**Point defects in crystals that contain oxygen: change in volume per atom and distance to the site's neighbours**

We ran CHGNet 0.3.0 calculations in the chgnet package for 10 point defects in crystals that contain oxygen. The table shows the resulting change in volume per atom and distance to the site's neighbours.

| crystal | crystal structure | defect | change in volume (%) | mean distance to neighbours (Å) |
|---|---|---|---|---|
| Li7TaO6 | R3 | 8.33% N | 1.08 | 2.062 |
| NbPO5 | P4/nmm | Sn-doped, cell of 28 atoms | -2.10 | 2.056 |
| LiNbO3 | R3c | 12.5% Ru | 0.05 | 2.144 |
| ZnO | rock salt | Ga-doped, cell of 32 atoms | 0.17 | 2.057 |
| HfO2 | P2_1/c | 12.5% Cd | 2.00 | 2.326 |
| HfNb3O8 | R-3m | 4.17% N | 4.17 | 2.253 |
| Na2TaNbO6 | R3 | Zr-doped, cell of 40 atoms | 1.71 | 2.128 |
| ScAlO3 | R3c | Ge-doped, cell of 40 atoms | 0.60 | 1.949 |
| FeBO3 | R-3c | Mg-doped, cell of 40 atoms | 0.25 | 2.122 |
| LiVNiO4 | Cmcm | Hg-doped, cell of 28 atoms | 4.57 | 2.327 |

Compare the change in volume per atom and distance to the site's neighbours columns. Mostly, where the change in volume per atom is larger, the distance to the site's neighbours is larger too. The trend is not strict. For Li7TaO6 with 8.33% N the change in volume per atom is 1.08 %, for LiNbO3 with 12.5% Ru it is 0.05 %. So Li7TaO6 with 8.33% N has the larger change in volume per atom. But the distance to the site's neighbours of Li7TaO6 with 8.33% N (2.062 Å) is smaller than that of LiNbO3 with 12.5% Ru (2.144 Å). Compare Ge-doped ScAlO3 with Ga-doped ZnO as well. The change in volume per atom is 0.60 % for Ge-doped ScAlO3 and 0.17 % for Ga-doped ZnO. So Ge-doped ScAlO3 has the larger change in volume per atom. But the distance to the site's neighbours of Ge-doped ScAlO3 (1.949 Å) is smaller than that of Ga-doped ZnO (2.057 Å). This is a further exception. Of all crystals in the table, Hg-doped LiVNiO4 has the largest change in volume per atom (4.57 %). Sn-doped NbPO5 has the smallest change in volume per atom (-2.10 %).